The table below lists 6 films with (101) faces with their work function and density of states near the Fermi level. All values were calculated with WC in SIESTA 5.4.2. The geometries come from an earlier relaxation with r2SCAN.

```
crystal,crystal structure,film,work function (eV),DOS within 0.2 eV of the Fermi level (states/eV per atom)
Zr2Rh(101),I4/mcm,10.5 Å,3.230,1.28
Zr2Fe(101),I4/mcm,10.4 Å,3.272,1.24
BaRh2As2(101),I4/mmm,3.8 Å,4.003,1.14
Nb8Ru(101),I4/mmm,12.3 Å,3.230,0.95
Sc3AlCu2(101),P4/mmm,12.3 Å,3.018,0.89
VO2(101),rutile,9.5 Å,4.842,0.33
```

Knowing the density of states near the Fermi level of one of these crystals tells you little about its work function. The largest work function in the table belongs to VO2(101) (4.842 eV). The smallest work function belongs to Sc3AlCu2(101) (3.018 eV).